For 13 crystals that contain arsenic, the density and mean nearest-neighbour distance were calculated with GFN1-xTB using tblite, and the results are given below. Mean atomic masses come from the formulas, not from the calculations.

```
crystal    structure  mean atomic mass (u)  density (g/cm³)  mean nearest-neighbour distance (Å)
In4As3N        P-43m                    87            5.889                                2.403
Ga2In3As5      I-4m2                    86            5.548                                2.539
In5As4P           Cm                    90            5.413                                2.611
Ga4SbAs3         R3m                    78            5.130                                2.513
AlIn3As3P        R3m                    78            5.119                                2.515
In5AsP3N         R3m                    76            5.053                                2.474
B2AsN         Pmn2_1                    28            4.830                                1.709
AlGa2BAs4       P3m1                    60            4.803                                2.313
Ga4As3P           Cm                    67            4.701                                2.469
B6As3P2N        P3m1                    30            4.365                                1.909
AlB5As6         Amm2                    44            4.046                                1.967
AlAs        P4_2/mnm                    51            3.687                                2.413
B4AsP3         I-42m                    26            3.578                                1.988
```

A higher mean atomic mass is, as a rule, accompanied by a larger mean nearest-neighbour distance. The tendency does not hold for In4As3N and In5AsP3N. Although the mean atomic mass of In4As3N, 87 u, is higher than that of In5AsP3N, 76 u, its mean nearest-neighbour distance of 2.403 Å is smaller than the 2.474 Å of In5AsP3N. The largest mean nearest-neighbour distance in the table belongs to In5As4P, at 2.611 Å, and the smallest to B2AsN, at 1.709 Å.